**Density of states near the Fermi level and substitution energy computed for point defects in crystals that contain indium**

Listed below are the density of states near the Fermi level and substitution energy of 15 point defects in crystals that contain indium, as calculated using PBEsol and the VASP 6.6.1 code.

| crystal | crystal structure | defect | DOS within 0.4 eV of the Fermi level (states/eV per atom) | substitution energy (eV) |
|---|---|---|---|---|
| Ca4In2N | I4_1/amd | C-doped, cell of 28 atoms | 0.41 | 3.7 |
| InPt3 | Cu3Au type | Ag-doped, cell of 32 atoms | 0.72 | 1.8 |
| InB2AsP2 | I-4m2 | C-doped, cell of 30 atoms | 0.13 | 1.4 |
| LaInPd2 | P6_3/mmc | Sr-doped, cell of 32 atoms | 0.52 | 0.8 |
| Ti2InN | P6_3/mmc | Pb-doped, cell of 32 atoms | 0.54 | 0.7 |
| GaIn3GeTe5 | Imm2 | Bi-doped, cell of 30 atoms | 0.39 | 0.6 |
| GaInAsN | P3m1 | Cd-doped, cell of 36 atoms | 0.12 | 0.5 |
| In | I4/mmm | Zn-doped, cell of 27 atoms | 0.43 | 0.4 |
| InHgPt | P3m1 | Cd-doped, cell of 36 atoms | 0.39 | 0.4 |
| In2AsN | R3m | Cd-doped, cell of 28 atoms | 0.18 | 0.3 |
| Al3In | I4/mmm | Cd-doped, cell of 32 atoms | 0.42 | 0.1 |
| Li5In4 | P-3m1 | Cd-doped, cell of 36 atoms | 0.19 | 0.1 |
| InIr3 | Cu3Au type | Zn-doped, cell of 32 atoms | 0.98 | −0.1 |
| CaIn2Si2 | Cmm2 | Sb-doped, cell of 30 atoms | 0.21 | −0.5 |
| La4InTe3 | I4/mmm | Pb-doped, cell of 32 atoms | 0.50 | −0.6 |

The substitution energy ranges from −0.6 eV for Pb-doped La4InTe3 to 3.7 eV for C-doped Ca4In2N. A comparison of the substitution energy with the density of states near the Fermi level reveals no clear trend for the crystals listed.